What follows is a table of 11 crystals of space group R3 together with their band gaps. The values are not measured but calculated, using rSCAN as implemented in GPAW 26.7.0. It should be said that the structures were not relaxed in these calculations but had been relaxed beforehand with PBE. Of the quantities in the table, only the mean atomic mass is not a calculated result, being given by the formula of each crystal.

| crystal | band gap (eV) | mean atomic mass (u) |
|---|---|---|
| AlGa3O6 | 3.66 | 33.2 |
| Mg2SiSnO6 | 4.04 | 29.1 |
| Al2GaInO6 | 3.61 | 33.5 |
| ScIn3O6 | 2.52 | 48.5 |
| GaIn3O6 | 1.70 | 51.0 |
| KLiTa2O6 | 3.14 | 50.4 |
| NaLiTa2O6 | 3.79 | 48.8 |
| Li2TaNbS6 | 1.03 | 48.0 |
| ScAl2GaO6 | 5.13 | 26.5 |
| Li2TaNbO6 | 3.92 | 38.4 |
| AlBi3O6 | 2.65 | 75.0 |

Comparing the mean atomic mass with the band gap, one finds that a higher mean atomic mass goes with a smaller band gap in most of the table. A departure from this tendency is seen for KLiTa2O6 and Li2TaNbS6. Of the two, KLiTa2O6 has the higher mean atomic mass, 50.4 u compared with 48.0 u, whereas its band gap, 3.14 eV, is larger than the 1.03 eV of Li2TaNbS6. NaLiTa2O6 and Al2GaInO6 form another such case. The mean atomic mass of NaLiTa2O6 (48.8 u) is higher than that of Al2GaInO6 (33.5 u), and still the band gap of NaLiTa2O6 is larger, at 3.79 eV compared with 3.61 eV. Among these crystals the band gap is largest for ScAl2GaO6, at 5.13 eV, and smallest for Li2TaNbS6, at 1.03 eV.